**Calculated density, volume per atom and formation energy of crystals that contain niobium**

For 9 crystals that contain niobium, the density, volume per atom and formation energy were calculated with PBE using GPAW 26.7.0, and the results are given in the table. The column of mean atomic masses is given by the formula of each crystal rather than by the calculations.

```
crystal,density (g/cm³),mean atomic mass (u),volume per atom (Å³),formation energy (eV/atom)
TiNb (CsCl type),6.7,70.4,17.40,0.08
ZrNbSi2 (Immm),5.9,60.1,17.00,-0.46
NbAl2 (Fddd),4.8,49.0,16.88,-0.15
TiNbAl4 (F222),4.1,41.5,16.79,-0.17
TiNbAl2 (P4/mmm),4.9,48.7,16.53,-0.35
TiTaNbAl9 (Fmm2),4.9,47.0,15.99,-0.39
NbReSi4 (C2/m),7.8,65.2,13.90,-0.43
Sr2TiNbO6 (I4/m),5.4,41.2,12.77,-3.01
NbVN2 (Pmma),7.3,43.0,9.74,-1.06
```

The largest volume per atom in the table is found for TiNb (17.40 Å³), and the smallest volume per atom for NbVN2 (9.74 Å³). In most cases, the volume per atom is larger where the formation energy is higher. The tendency does not hold for TiNbAl2 and ZrNbSi2. With a formation energy of -0.35 eV/atom, TiNbAl2 exceeds ZrNbSi2 (-0.46 eV/atom), but its volume per atom, 16.53 Å³, is smaller than that of ZrNbSi2, 17.00 Å³. Averaged over the 4 crystals that contain aluminium, the volume per atom is 16.55 Å³. For the other crystals, the average is 14.16 Å³.